Crystals that contain indium and their calculated shear modulus, bulk modulus and minimum optical phonon frequency

The entries in the table are the shear modulus, bulk modulus and minimum optical phonon frequency of 17 crystals that contain indium, computed with PET-OMAD-S in UPET 0.3.1.

<table>
<tr><th>crystal</th><th>structure</th><th>shear modulus (GPa)</th><th>bulk modulus (GPa)</th><th>min. optical phonon at Γ (cm⁻¹)</th></tr>
<tr><td>GaInO3</td><td>R3c</td><td>74.81</td><td>171</td><td>133.30</td></tr>
<tr><td>Li3In2</td><td>R-3m</td><td>21.41</td><td>33</td><td>99.27</td></tr>
<tr><td>ScGaIn2N4</td><td>R-3m</td><td>95.25</td><td>188</td><td>88.83</td></tr>
<tr><td>In4PN3</td><td>P-43m</td><td>38.64</td><td>107</td><td>88.23</td></tr>
<tr><td>In5P3N2</td><td>Imm2</td><td>34.69</td><td>81</td><td>51.73</td></tr>
<tr><td>AlGa2InAs4</td><td>P-42m</td><td>32.28</td><td>61</td><td>50.13</td></tr>
<tr><td>AlIn4As4P</td><td>Cm</td><td>27.00</td><td>58</td><td>46.15</td></tr>
<tr><td>Al2In3SbAs4</td><td>Cm</td><td>27.10</td><td>55</td><td>44.69</td></tr>
<tr><td>ZnInSbTe</td><td>R3m</td><td>22.13</td><td>43</td><td>41.16</td></tr>
<tr><td>Al2Ga3InP6</td><td>P3m1</td><td>39.40</td><td>77</td><td>40.76</td></tr>
<tr><td>LiIn3As2Se2</td><td>P-4m2</td><td>18.28</td><td>40</td><td>40.39</td></tr>
<tr><td>In2Bi3Sb</td><td>P-6m2</td><td>5.80</td><td>43</td><td>39.35</td></tr>
<tr><td>In3Sb2P</td><td>Imm2</td><td>21.16</td><td>47</td><td>38.81</td></tr>
<tr><td>In3CuSb2Te2</td><td>P-4m2</td><td>19.30</td><td>45</td><td>37.79</td></tr>
<tr><td>Ga3In3Sb5N</td><td>Cm</td><td>22.99</td><td>51</td><td>29.04</td></tr>
<tr><td>In7Sb3As3P</td><td>Imm2</td><td>21.70</td><td>48</td><td>28.57</td></tr>
<tr><td>InAuSn</td><td>Amm2</td><td>7.77</td><td>68</td><td>26.78</td></tr>
</table>

The highest bulk modulus in the table belongs to ScGaIn2N4 (188 GPa), the lowest to Li3In2 (33 GPa). The shear modulus and the bulk modulus go roughly hand in hand: a higher shear modulus usually comes with a higher bulk modulus. The trend does not hold for ZnInSbTe and InAuSn. With 22.13 GPa, ZnInSbTe has the higher shear modulus (against 7.77 GPa for InAuSn), but its bulk modulus is lower: 43 GPa against 68 GPa.